# Calculated band gap, ionisation energy and electron affinity for films that contain oxygen

Here we compare band gap, ionisation energy and electron affinity for 9 films that contain oxygen. The values come from calculations with HSE06, run in the unnamed code. The structures were relaxed beforehand with LDA, a different method.

```
crystal         crystal structure    film  band gap (eV)  ionisation energy (eV)  electron affinity (eV)
ZrTi3O8(100)                 Cmmm   9.7 Å           3.08                     8.4                     5.3
La2YScO6(010)                  Cm   7.5 Å           4.07                     5.1                     1.0
TiO2(110)                  rutile   6.4 Å           4.12                     8.6                     4.5
CaMoO4(001)                I4_1/a   5.5 Å           5.22                     8.4                     3.2
Sr2HfSnO6(100)               I4/m  11.3 Å           4.44                     7.1                     2.6
ScInO3(0001)                  R-3  14.2 Å           4.66                     7.1                     2.5
Ga2O3(001)                   C2/m  22.3 Å           3.02                     7.9                     4.8
LuTaO4(010)                    Pc   5.0 Å           5.70                     8.6                     2.9
LaYO3(001)                   C2/m  22.9 Å           4.74                     5.8                     1.1
```

As a rule, a larger electron affinity goes with a higher ionisation energy. Some crystals may not follow it. Ga2O3(001) goes against this. Its electron affinity is larger than that of LuTaO4(010), 4.8 eV against 2.9 eV. Yet its ionisation energy is lower: 7.9 eV against 8.6 eV.